### Longitudinal speed of sound and estimated Vickers hardness across a set of crystals that contain nitrogen

For this report, 11 crystals that contain nitrogen were studied. Their longitudinal speed of sound and estimated Vickers hardness, as calculated with PET-OMAD-S in UPET, are shown in the table.

| crystal | structure | longitudinal speed of sound (km/s) | estimated Vickers hardness (GPa) |
|---|---|---|---|
| In4SbN3 | P-43m | 4.5 | 5 |
| In5AsP2N2 | Cm | 4.7 | 5 |
| Al6As5N | P31m | 6.0 | 6 |
| Ge3Sn3N8 | R3 | 5.6 | 8 |
| Al4P3N | P-43m | 8.2 | 8 |
| GaIn4N5 | Imm2 | 5.6 | 9 |
| Ga2AsN | P-4m2 | 5.7 | 9 |
| Al2GaIn3N6 | P3m1 | 6.5 | 10 |
| Al3GaIn4N8 | P3m1 | 6.6 | 11 |
| AlGa3InN5 | R3m | 7.0 | 13 |
| Al2GaN3 | I-4m2 | 8.9 | 16 |

If the table is split, the 6 crystals that contain gallium give a mean estimated Vickers hardness of 11 GPa, and the remaining crystals give 6 GPa. On the whole, the longitudinal speed of sound tends to be higher where the estimated Vickers hardness is higher. Al2GaIn3N6 and Al4P3N go against this tendency. Al2GaIn3N6 has the higher estimated Vickers hardness of the two (10 GPa against 8 GPa), but its longitudinal speed of sound (6.5 km/s) is lower than that of Al4P3N (8.2 km/s).